Using Quantum ESPRESSO 7.5 with PBE, I obtained electron affinity and minimum direct gap for 12 films that contain tin. These are listed in the table.

```
crystal         crystal structure                    film  electron affinity (eV)  minimum direct gap (eV)
SnSiO4(100)                   I-4                   5.3 Å                     5.2                      2.6
Zr3Sn2O10(100)                  –  9 Å, Sn at the surface                     5.2                      0.8
Na4SnS4(001)              P-42_1c                  10.5 Å                     3.8                      2.1
GeSnO4(100)                Pmn2_1                   6.2 Å                     6.4                      1.2
Cd2SnF6(100)               I4/mmm                   4.0 Å                     4.2                      2.7
GeSnTeS(010)                   Cm                   4.2 Å                     3.8                      1.4
SnS2(001)                   Fd-3m                   5.3 Å                     4.8                      1.2
SnPbTe2(110)               P4/mmm                  16.2 Å                     3.8                      0.3
Cs2SnI6(111)                Fm-3m                  20.9 Å                     5.3                      0.4
SiGeSn(010)                    Cm         6.3 Å, H-capped                     3.5                      1.4
SiSnSeO3(100)                   –  9 Å, Se at the surface                     4.7                      0.5
HfSnO4(110)              I4_1/amd                   9.6 Å                     5.3                      1.9
```

I find the largest minimum direct gap for Cd2SnF6(100) (2.7 eV) and the smallest for SnPbTe2(110) (0.3 eV). In this table, knowing the electron affinity of a crystal tells me little about its minimum direct gap. Although the electron affinity of SnSiO4(100) (5.2 eV) is close to that of Cs2SnI6(111) (5.3 eV), their minimum direct gaps differ clearly, at 2.6 eV and 0.4 eV.